The maximum shift of a host atom, defect formation energy, outward shift of the neighbours and gap between filled and empty levels shown here for 8 point defects in crystals that contain selenium were not measured but calculated, with PBE as implemented in VASP 6.6.1.

| crystal | crystal structure | defect | max. shift of a host atom (Å) | defect formation energy (eV) | mean outward shift of neighbours (Å) | gap between filled and empty levels (eV) |
|---|---|---|---|---|---|---|
| Cd5Te3Se2 | Cm | Cd-on-Te antisite (site 3 of 3), cell of 30 atoms | 0.9 | 2.716 | 0.0 | 0.232 |
| ZnCdSeS | P3m1 | Cd vacancy (site 1 of 3), cell of 35 atoms | 0.3 | 2.796 | -0.3 | 0.000 |
| Cd3Te2Se | P3m1 | Cd vacancy (next to 1 Se and 3 Te), cell of 23 atoms | 0.2 | 2.575 | -0.2 | 0.000 |
| Li4PbSe2I2 | P4/mmm | Pb-on-I antisite (4-fold site), cell of 36 atoms | 0.1 | 2.501 | -0.1 | 0.000 |
| WMo2Se4S2 | – | W-on-Se antisite (next to 1 Mo and 2 W), sheet, cell of 27 atoms | 0.1 | 6.154 | 0.0 | 0.000 |
| BiSbTe2Se | – | Bi-on-Sb antisite, sheet, cell of 20 atoms | 0.1 | -0.283 | 0.0 | 0.761 |
| Sc4Te3Se3 | – | Se-on-Te antisite (3-fold site), sheet, cell of 20 atoms | 0.1 | -0.764 | 0.0 | 0.848 |
| Sn4Se3S5 | R3m | Se-on-S antisite (site 3 of 3), cell of 24 atoms | 0.0 | 0.048 | 0.0 | 0.624 |

Separating the 3 crystals that contain cadmium from the others gave a mean gap between filled and empty levels of 0.077 eV for the former and 0.447 eV for the latter. On the whole, the gap between filled and empty levels decreased as the defect formation energy increased, so that crystals with a higher defect formation energy mostly had a smaller gap between filled and empty levels. An exception to this tendency was the Cd-on-Te antisite in Cd5Te3Se2: its defect formation energy was higher than that of the Pb-on-I antisite in Li4PbSe2I2 (2.716 eV against 2.501 eV), yet its gap between filled and empty levels was larger (0.232 eV against 0.000 eV).

The defect energies were calculated for neutral defects, with atoms exchanged against the pure elements.